## Density and lattice parameter a for crystals with the fluorite structure

We calculated density and lattice parameter a for 10 crystals with the fluorite structure. The method was MACE-MPA-0. The program was MACE. The results are listed below.

```
crystal  density (g/cm³)   a (Å)
ScH2                 2.9  4.7645
CaF2                 3.1  5.5328
MgF2                 3.4  4.9694
TiF2                 4.1  5.2009
SrF2                 4.1  5.8828
ZrS2                 4.2  6.2638
BaF2                 4.7  6.3018
CoCu2                7.0  5.5982
AcH2                 7.5  5.8804
AuSb2                9.1  6.8441
```

Where the lattice parameter a is larger, the density is usually higher too. Compare SrF2 with CoCu2. The lattice parameter a of SrF2, 5.8828 Å, is larger than the 5.5982 Å of CoCu2. The density of SrF2, 4.1 g/cm³, is lower than the 7.0 g/cm³ of CoCu2. This goes against the tendency. A further case runs against the tendency. For ZrS2, the lattice parameter a is 6.2638 Å, and for AcH2 it is 5.8804 Å. The density of ZrS2 is lower, at 4.2 g/cm³ compared to 7.5 g/cm³ for AcH2. The lattice parameter a ranges from 4.7645 Å for ScH2 to 6.8441 Å for AuSb2. The series MgF2 4.9694 Å, CaF2 5.5328 Å, SrF2 5.8828 Å, BaF2 6.3018 Å replaces one element by the next one down its group. Each step raises the lattice parameter a.